**Table: mean nearest-neighbour distance, surface energy and work function of films with (110) faces that contain bismuth**

Below are 10 films with (110) faces that contain bismuth with their mean nearest-neighbour distance, surface energy and work function. All values were calculated with PBEsol in the unnamed plane-wave code.

\begin{tabular}{lrrrrr}
\hline
crystal & crystal structure & film & mean nearest-neighbour distance (Å) & surface energy (J/m²) & work function (eV) \\
\hline
Na3Bi(110) & Fm-3m & 13.4 Å & 3.20 & 0.389 & 3.49 \\
La2BiTe(110) & I4\_1/amd & 9.2 Å & 3.17 & 0.891 & 3.22 \\
YBi(110) & rock salt & 13.2 Å & 3.08 & 1.045 & 3.88 \\
Ti2TaBi(110) & P4/mmm & 7.4 Å & 2.77 & 1.427 & 4.21 \\
GaBi(110) & zinc blende & 13.4 Å & 2.73 & 0.418 & 4.12 \\
LaNiBi(110) & half-Heusler & 7.0 Å & 2.72 & 1.050 & 3.44 \\
CdSiBi2(110) & I-42d & 6.9 Å & 2.71 & 0.380 & 4.35 \\
LaBiTe2O(110) & P4/nmm & 6.4 Å & 2.68 & 0.546 & 3.52 \\
YNiBi(110) & half-Heusler & 9.0 Å & 2.65 & 1.278 & 3.56 \\
Ni3Sn2Bi2(110) & C2/m & 7.7 Å & 2.55 & 0.944 & 4.38 \\
\hline
\end{tabular}

Of all the crystals here, Ti2TaBi(110) has the highest surface energy (1.427 J/m²) and CdSiBi2(110) the lowest (0.380 J/m²). There is no obvious link between the surface energy and the mean nearest-neighbour distance here. If you take the 3 crystals that contain nickel, their mean surface energy comes to 1.091 J/m², against 0.728 J/m² for the remainder.